# Computed band gaps of crystals of three elements

I ran LDA calculations in CP2K 2026.2 for 10 crystals of three elements, and the table gives the resulting band gaps. These values refer to structures relaxed beforehand with PBEsol. For clarity, the mean atomic mass is derived from the formula and is not a calculated result.

```json
[
  {"crystal": "SiC3O8 (C2)", "band gap (eV)": 6.5, "mean atomic mass (u)": 16.01},
  {"crystal": "La2SeO2 (P-3m1)", "band gap (eV)": 2.1, "mean atomic mass (u)": 77.76},
  {"crystal": "MgZn3O4 (Amm2)", "band gap (eV)": 1.2, "mean atomic mass (u)": 35.56},
  {"crystal": "Cd5PbS6 (P3m1)", "band gap (eV)": 1.0, "mean atomic mass (u)": 80.13},
  {"crystal": "ScAgSe2 (P-3m1)", "band gap (eV)": 0.4, "mean atomic mass (u)": 77.69},
  {"crystal": "CoNiO3 (R-3)", "band gap (eV)": 0.0, "mean atomic mass (u)": 33.12},
  {"crystal": "Zr3CN (R-3)", "band gap (eV)": 0.0, "mean atomic mass (u)": 59.94},
  {"crystal": "YTiGe (P4/nmm)", "band gap (eV)": 0.0, "mean atomic mass (u)": 69.80},
  {"crystal": "ScCoH2 (Pmmm)", "band gap (eV)": 0.0, "mean atomic mass (u)": 26.48},
  {"crystal": "ScGaN2 (Imma)", "band gap (eV)": 0.0, "mean atomic mass (u)": 35.67}
]
```

The 4 crystals that contain oxygen have a mean band gap of 2.5 eV, against 0.2 eV for the others. In this set of crystals, the band gap and the mean atomic mass do not appear to be related in any clear way.